**Crystals that contain potassium and their calculated net spin moments per atom**

The following table gives calculated values of net spin moments per atom for 10 crystals that contain potassium. The calculations were carried out in Quantum ESPRESSO 7.5 at the PBEsol level. The mean atomic mass listed for each crystal follows from its formula alone and does not come from the calculations.

| crystal | structure | net moment per atom (μB) | mean atomic mass (u) |
|---|---|---|---|
| K4NiPt | R-3m | 0.007 | 68.4 |
| KTiPI | R3m | 0.250 | 61.2 |
| KCr2TlF6 | Fm-3m | 0.800 | 46.1 |
| KLiMoCl6 | F-43m | 0.222 | 39.4 |
| K4Na2MnCl8 | I4/mmm | 0.333 | 36.1 |
| KRuO4 | I4_1/a | 0.166 | 34.0 |
| K2NiO2 | I4/mmm | 0.400 | 33.8 |
| K3MoF6 | Fm-3m | 0.300 | 32.7 |
| KMnF3 | cubic perovskite | 0.000 | 30.2 |
| K2LiMnF6 | Fm-3m | 0.400 | 25.4 |

In the present set, the net spin moment per atom varies without any clear dependence on the mean atomic mass. Within the table, KCr2TlF6 has the largest net spin moment per atom, at 0.800 μB, while KMnF3 has the smallest, at 0.000 μB.